We calculated the density of states near the Fermi level and volume per atom of 10 crystals that contain bismuth with r2SCAN+rVV10, using the unnamed code, and list them in the following table.

| crystal | structure | DOS within 0.2 eV of the Fermi level (states/eV per atom) | volume per atom (Å³) |
|---|---|---|---|
| BiI | P6_3/mmc | 1.1 | 46.18 |
| SiPbBi2 | R3m | 0.5 | 34.18 |
| Pb4Bi2O | I4/mmm | 0.2 | 28.87 |
| CdBi2 | I4/mmm | 0.5 | 28.18 |
| ZnBi2 | I4/mmm | 0.4 | 26.84 |
| AuPtSn6Bi2 | C2 | 0.4 | 25.49 |
| AuPdSn6Bi2 | C2 | 0.4 | 25.48 |
| Cd4Bi2O | I4/mmm | 0.3 | 23.33 |
| TaPb2BiO6 | P4/mmm | 0.2 | 15.06 |
| Ca2TaBiO6 | P4/mmm | 0.1 | 14.69 |

Of all entries, BiI has the highest density of states near the Fermi level, at 1.1 states/eV per atom, and Ca2TaBiO6 the lowest density of states near the Fermi level, at 0.1 states/eV per atom. A larger volume per atom mostly goes with a higher density of states near the Fermi level, though not in every case.

Compared with AuPdSn6Bi2, Pb4Bi2O has a larger volume per atom (28.87 Å³ versus 25.48 Å³) and yet a lower density of states near the Fermi level (0.2 states/eV per atom versus 0.4 states/eV per atom). Averaged over the 4 crystals that contain oxygen, the density of states near the Fermi level is 0.2 states/eV per atom, against 0.6 states/eV per atom for the rest.